# Distance to the site's neighbours and change in volume per atom of point defects in crystals that contain carbon

The distance to the site's neighbours and change in volume per atom shown here were calculated for 13 point defects in crystals that contain carbon with UPET at the PET-OMat-S level.

```
crystal,crystal structure,defect,mean distance to neighbours (Å),change in volume (%)
Zr3Al4C6,R-3m,4.17% P,2.49,1.74
ZrHf2CN,R3m,14.3% B,2.34,0.67
TaNbCN,P3m1,"O-doped, cell of 36 atoms",2.28,-0.37
MnCoTeC,Pmn2_1,"N-doped, cell of 32 atoms",1.95,0.01
Ga2Fe6C,P4/mmm,12.5% Zn,2.63,0.13
HfAl2W3C2,P3m1,"Fe-doped, cell of 32 atoms",2.93,-0.43
HfTi2CN2,Imm2,"Mn-doped, cell of 30 atoms",2.22,-0.12
Ti3Cr3Al2C4,P3m1,16.7% Nb,2.23,1.23
Co2C,Pnnm,"12.5% N, +3.6% biaxial strain in the (001) plane",1.91,0.03
Ge2SnC,R3m,"Si-doped, cell of 28 atoms",2.43,-0.56
TiSiC2,R3m,"In-doped, cell of 28 atoms",2.26,3.30
Si2SnC3,P3m1,"B-doped, cell of 24 atoms",2.08,0.96
YHfC4,Pmmm,16.7% Ca,2.83,-0.08
```

In-doped TiSiC2 has the largest change in volume per atom in the table (3.30 %), and Si-doped Ge2SnC has the smallest change in volume per atom (−0.56 %). Distance to the site's neighbours and change in volume per atom do not appear to be linked in any clear way here. O-doped TaNbCN and In-doped TiSiC2 nearly match in distance to the site's neighbours (2.28 Å and 2.26 Å), whereas their changes in volume per atom stand clearly apart at −0.37 % and 3.30 %.